**Crystals of three elements: mean nearest-neighbour distance, band gap and density**

All mean nearest-neighbour distance, band gap and density values in the following table come from vdW-DF-cx calculations in SIESTA. The table covers 10 crystals of three elements.

| crystal | mean nearest-neighbour distance (Å) | band gap (eV) | density (g/cm³) |
|---|---|---|---|
| BiAsTe (P3m1) | 2.9333 | 0.0 | 7.58 |
| In5Sb4As (R3m) | 2.7912 | 0.0 | 5.50 |
| ZrPCl (P-4m2) | 2.6161 | 0.5 | 4.11 |
| HfPtS4 (P2/m) | 2.4503 | 0.6 | 6.97 |
| CdZnS2 (Cm) | 2.3975 | 1.5 | 4.48 |
| Zr4CN3 (C2/m) | 2.2909 | 0.0 | 7.13 |
| BaLiH3 (cubic perovskite) | 2.1585 | 2.2 | 3.86 |
| ZrHf3O8 (I-42m) | 2.0665 | 4.3 | 9.42 |
| TiNbO4 (Cmmm) | 1.9867 | 0.0 | 5.09 |
| TaNbO5 (Cmcm) | 1.9084 | 1.2 | 4.44 |

Sorting the table by density does not bring the band gap values into any recognizable order. The highest density in the table belongs to ZrHf3O8 (9.42 g/cm³), the lowest to BaLiH3 (3.86 g/cm³).